### Table of elastic constant C12, static permittivity, electronic permittivity and longitudinal speed of sound for crystals of space group R3 that contain oxygen

This table holds calculated elastic constant C12, static permittivity, electronic permittivity and longitudinal speed of sound for 11 crystals of space group R3 that contain oxygen. The method was PBEsol, run in VASP 6.6.1.

\begin{tabular}{lrrrr}
\hline
crystal & C12 (GPa) & static relative permittivity & electronic relative permittivity & longitudinal speed of sound (km/s) \\
\hline
LiHgAs3O6 & 22.5 & 10 & 4.1 & 2.985 \\
KHgAs3O6 & 26.2 & 13 & 4.4 & 3.008 \\
In3BiO6 & 141.3 & 19 & 5.7 & 5.214 \\
ScGa2BiO6 & 148.5 & 26 & 5.6 & 5.798 \\
NaTiSnBiO6 & 131.0 & 46 & 6.1 & 5.894 \\
ScAlGaBiO6 & 152.0 & 27 & 5.4 & 6.223 \\
LuScAlInO6 & 163.3 & 15 & 4.4 & 6.465 \\
LuYScAlO6 & 152.9 & 17 & 4.3 & 6.734 \\
MgCdGeSnO6 & 135.6 & 14 & 4.6 & 6.785 \\
Mg2SiGeO6 & 144.2 & 10 & 3.4 & 8.784 \\
ScAl3O6 & 171.9 & 13 & 3.8 & 9.749 \\
\hline
\end{tabular}

Of the crystals listed, 4 contain bismuth. Their static permittivity averages 30, against 13 for the others. Where the static permittivity is higher, the electronic permittivity is mostly higher too. Check ScAlGaBiO6 and In3BiO6 for yourself. ScAlGaBiO6 has the higher static permittivity (27, against 19 for In3BiO6), yet its electronic permittivity (5.4) is lower than that of In3BiO6 (5.7). The tendency fails for LuYScAlO6 and MgCdGeSnO6 too. With 17 against 14, LuYScAlO6 has the higher static permittivity. Its electronic permittivity, 4.3, is lower than the 4.6 found for MgCdGeSnO6. These calculations do not tell whether each crystal can be made. Some of them are only hypothetical.